The maximum zone-centre phonon frequency without LO shift, density and minimum optical phonon frequency of 12 crystals that contain boron were computed at the MACE-MPA-0 level with MACE. The table below gives the results.

```
crystal            max. phonon at Γ, no LO shift (cm⁻¹)  density (g/cm³)  min. optical phonon at Γ (cm⁻¹)
CeYIr6B4 (P6/mmm)                                   740             14.5                               67
TiTaB2 (P4/mmm)                                     566              8.8                              167
RuB2 (Pmmn)                                         688              7.6                              148
VMoB2 (I4_1md)                                      631              7.2                              134
NdFe3B4 (Pm)                                        702              6.9                              115
VMnB4 (Pmmm)                                        906              5.4                              177
Sc2In3B3N8 (Pm)                                     948              5.3                             −524
CeGa3B3 (R3m)                                       997              5.2                              −44
LaBO3 (P2_1/m)                                     1230              4.9                              −34
LaAl2BO6 (R32)                                      890              4.8                               53
ScVB4 (Pmmm)                                        911              4.4                              219
Sc2Al5BN8 (P3m1)                                   1058              3.3                              −58
```

The maximum zone-centre phonon frequency without LO shift mostly fell as the density rose across the table. An exception appeared between CeYIr6B4 and VMoB2. The density was 14.5 g/cm³ for CeYIr6B4 and 7.2 g/cm³ for VMoB2, but the maximum zone-centre phonon frequency without LO shift was 740 cm⁻¹ and 631 cm⁻¹, so the maximum zone-centre phonon frequency without LO shift of CeYIr6B4 was higher. The mean density was 4.3 g/cm³ for the 3 crystals that contain scandium and 7.3 g/cm³ for all other entries. The highest density in the table belonged to CeYIr6B4 (14.5 g/cm³), the lowest to Sc2Al5BN8 (3.3 g/cm³). A negative frequency in the table marked an imaginary phonon mode and meant that the structure, as computed, was not stable.